The table below lists the shear modulus, elastic constant C11, Debye temperature and mean nearest-neighbour distance of 20 crystals that contain tin, all calculated with MACE-MPA-0 in MACE 0.3.16.

\begin{tabular}{lrrrr}
\hline
crystal & shear modulus (GPa) & C11 (GPa) & elastic Debye temperature (K) & mean nearest-neighbour distance (Å) \\
\hline
LiInSn (half-Heusler) & 9 & 39 & 150.8 & 2.93 \\
CdSnPb2Se4 (R3m) & 17 & 66 & 168.8 & 3.00 \\
Cu3Au3Sn5Sb (P3m1) & 17 & 88 & 162.5 & 2.71 \\
SnSe (rock salt) & 20 & 109 & 201.9 & 3.02 \\
Li4ZnAg2Sn (R3m) & 21 & 85 & 256.6 & 2.75 \\
SnPb2Se3 (P-3m1) & 21 & 72 & 183.3 & 3.07 \\
Ta4SnPbC4 (P3m1) & 23 & 166 & 191.7 & 2.17 \\
Ta4GeSnC4 (P3m1) & 25 & 172 & 209.3 & 2.14 \\
CuPdSn (I4/mmm) & 30 & 128 & 232.6 & 2.68 \\
CoNiSn4 (P4/mmm) & 33 & 124 & 248.6 & 2.69 \\
GeSn4C3 (P-43m) & 38 & 135 & 307.1 & 2.29 \\
Si11Sn (P3m1) & 43 & 136 & 471.6 & 2.40 \\
Nb3SnPb2O9 (P4/mmm) & 48 & 281 & 350.3 & 2.21 \\
Hf2SiSnO8 (I-4m2) & 53 & 312 & 395.8 & 1.85 \\
Nb6ZnSn (Pm-3) & 56 & 195 & 323.5 & 2.67 \\
GeSnO4 (I-4m2) & 62 & 268 & 475.6 & 1.95 \\
SnSiO3 (cubic perovskite) & 63 & 200 & 487.9 & 2.02 \\
HfCd2SnO6 (P4/m) & 75 & 229 & 434.7 & 2.13 \\
FeRu2Sn (Heusler) & 80 & 274 & 374.9 & 2.70 \\
SrAl2SnO6 (R3) & 80 & 315 & 576.5 & 1.97 \\
\hline
\end{tabular}

The mean shear modulus was 64 GPa among the 6 crystals that contain oxygen and 31 GPa among the rest. A higher Debye temperature tended to go with a higher shear modulus in this table. GeSnO4 and FeRu2Sn were one exception. Although GeSnO4 had the higher Debye temperature (475.6 K, against 374.9 K for FeRu2Sn), its shear modulus of 62 GPa was lower than the 80 GPa of FeRu2Sn.